Calculated density of states near the Fermi level and change in volume per atom of point defects in crystals that contain silver

The density of states near the Fermi level and change in volume per atom shown here for 14 point defects in crystals that contain silver are calculated values. VASP was used, with PBE as the method.

| crystal | crystal structure | defect | DOS within 0.4 eV of the Fermi level (states/eV per atom) | change in volume (%) |
|---|---|---|---|---|
| AgIrRu2 | Pmmm | 6.25% Pd | 1.2 | 0.21 |
| TaCo2Ag | P4/mmm | 25% V | 0.6 | -1.79 |
| In6Ni5Ag | Pmmm | 16.7% Cd | 0.6 | 0.03 |
| AgPt | WC type | 5.56% Ni | 0.5 | -0.76 |
| Al3CoAg2 | P3m1 | B-doped, cell of 24 atoms | 0.5 | -0.93 |
| Al5CoAg2 | P-3m1 | Zn-doped, cell of 32 atoms | 0.5 | -0.30 |
| HfGa2Ag | P4/mmm | 25% Pt | 0.4 | -1.00 |
| In2Ag | I4/mcm | 6.25% Cd | 0.4 | -0.26 |
| InAg | WC type | Cu-doped, cell of 36 atoms | 0.3 | 0.98 |
| LiAg | R-3m | Zn-doped, cell of 32 atoms | 0.3 | -0.32 |
| InAg3 | C2/m | 25% Pb | 0.3 | 2.61 |
| Ag | hcp | 6.25% In | 0.3 | 1.20 |
| Ag3Sn | Pmmn | 25% In | 0.3 | -0.68 |
| Ag5Pb2O6 | P-31m | Sn-doped, cell of 26 atoms | 0.1 | -1.83 |

The largest change in volume per atom in the table is found for InAg3 with 25% Pb (2.61 %), the smallest for Sn-doped Ag5Pb2O6 (-1.83 %). The density of states near the Fermi level cannot be told from the change in volume per atom here, since no clear relation between the two is found. Among the listed crystals, 4 contain indium. Their mean change in volume per atom is 0.84 %, against -0.62 % for the others.